The bulk modulus, volume per atom and elastic constant C44 listed here for 9 crystals that contain indium are calculated values (CHGNet 0.3.0, the chgnet package).

<table>
<tr><th>crystal</th><th>bulk modulus (GPa)</th><th>volume per atom (Å³)</th><th>C44 (GPa)</th></tr>
<tr><td>InN (rock salt)</td><td>99</td><td>13.20</td><td>41.88</td></tr>
<tr><td>GdIn3 (Cu3Au type)</td><td>57</td><td>25.53</td><td>8.98</td></tr>
<tr><td>InAg2SbO5 (P4mm)</td><td>86</td><td>15.06</td><td>4.31</td></tr>
<tr><td>In6MoO12 (R-3)</td><td>133</td><td>12.76</td><td>49.80</td></tr>
<tr><td>LaIn3 (Cu3Au type)</td><td>45</td><td>27.55</td><td>4.05</td></tr>
<tr><td>MnIn2F4 (I4/mmm)</td><td>36</td><td>17.67</td><td>3.83</td></tr>
<tr><td>ScIn3N4 (R3m)</td><td>106</td><td>15.78</td><td>18.54</td></tr>
<tr><td>LuIn3 (Cu3Au type)</td><td>58</td><td>24.46</td><td>7.26</td></tr>
<tr><td>ScInO3 (R3c)</td><td>140</td><td>12.59</td><td>56.59</td></tr>
</table>

Crystals with a higher bulk modulus tend to have a higher elastic constant C44. Not every pair fits. Although the bulk modulus of InAg2SbO5 is higher than that of GdIn3 (86 GPa, 57 GPa), its elastic constant C44, 4.31 GPa, is lower than the 8.98 GPa of GdIn3. ScInO3 has the highest bulk modulus in the table (140 GPa), and MnIn2F4 has the lowest bulk modulus (36 GPa).